Table: volume per atom and maximum atomic spin moment of crystals that contain phosphorus

Each row of the table is one of 8 crystals that contain phosphorus. The columns hold volume per atom and maximum atomic spin moment, and these were computed in Quantum ESPRESSO with PBE.

| crystal | volume per atom (Å³) | max. spin moment of an atom (μB) |
|---|---|---|
| LiCoPO4 (Pnma) | 10.181 | 2.49 |
| CoP2O6 (C2/c) | 11.806 | 2.55 |
| Mn2P2O7 (C2/m) | 11.853 | 4.17 |
| LiMnPO4 (I-4) | 12.916 | 4.02 |
| BaCo2AsPO8 (R3) | 13.172 | 2.53 |
| CrFePt2P2 (P-62m) | 14.034 | 2.39 |
| CsNiP3O9 (R3) | 16.520 | 1.65 |
| CrBiPO (P4/nmm) | 17.067 | 1.96 |

For most crystals here, the volume per atom and the maximum atomic spin moment change in opposite directions. A larger volume per atom usually comes with a smaller maximum atomic spin moment. LiMnPO4 and LiCoPO4 go against this tendency. LiMnPO4 has the larger volume per atom of the two (12.916 Å³ and 10.181 Å³), but its maximum atomic spin moment of 4.02 μB is larger than that of LiCoPO4, which is 2.49 μB.

As a rule, PBE overestimates volumes slightly. The densities it gives are then slightly too low.